### Longitudinal speed of sound, elastic constant C33 and elastic constant C13 for a set of crystals that contain tantalum

The 13 crystals that contain tantalum in the table are listed with their longitudinal speed of sound, elastic constant C33 and elastic constant C13. These were obtained from calculations with PET-OMat-S in UPET.

| crystal | structure | longitudinal speed of sound (km/s) | C33 (GPa) | C13 (GPa) |
|---|---|---|---|---|
| Ta3W2C5 | R-3m | 6.1 | 513 | 238 |
| TiTaVC3 | P3m1 | 7.8 | 483 | 163 |
| Zr4Ta2CN5 | P3m1 | 6.5 | 479 | 170 |
| TaWMoP3 | R3 | 6.1 | 449 | 154 |
| TaNbCo9W | R3m | 5.8 | 424 | 124 |
| Ta2B | CdI2 type | 4.8 | 415 | 114 |
| Ta2Nb2WB5 | R-3m | 6.5 | 415 | 169 |
| TaCo6W | P4/mmm | 5.7 | 346 | 176 |
| TaNbW2 | P4mm | 4.5 | 318 | 171 |
| TaNbCrN3 | P3m1 | 6.4 | 315 | 218 |
| ScTaMnCo | P4mm | 5.1 | 261 | 82 |
| TaCu | R-3m | 3.9 | 259 | 119 |
| TaAlCoCu | P4mm | 5.1 | 216 | 144 |

The elastic constant C33 ranges from 216 GPa for TaAlCoCu to 513 GPa for Ta3W2C5. In most cases, a crystal whose elastic constant C33 is higher also has a higher longitudinal speed of sound.

Compare Ta2B with TaNbCrN3: the elastic constant C33 is 415 GPa and 315 GPa, so Ta2B has the higher elastic constant C33. The longitudinal speed of sound of Ta2B (4.8 km/s) is nevertheless lower than that of TaNbCrN3 (6.4 km/s). Another counterexample: the elastic constant C33 is higher for Ta3W2C5 (513 GPa) than for Ta2Nb2WB5 (415 GPa), whereas the longitudinal speed of sound is lower for Ta3W2C5 (6.1 km/s) than for Ta2Nb2WB5 (6.5 km/s). For TaNbW2, the elastic constant C33 is 318 GPa and the longitudinal speed of sound is 4.5 km/s. For TaNbCrN3, these are 315 GPa and 6.4 km/s. The elastic constant C33 is nearly the same, the longitudinal speed of sound clearly is not. Averaged over the 3 crystals that contain carbon, the elastic constant C33 is 492 GPa. Averaged over the others, it is 342 GPa.

These results do not establish that each crystal can be made. Some of the structures exist only on paper.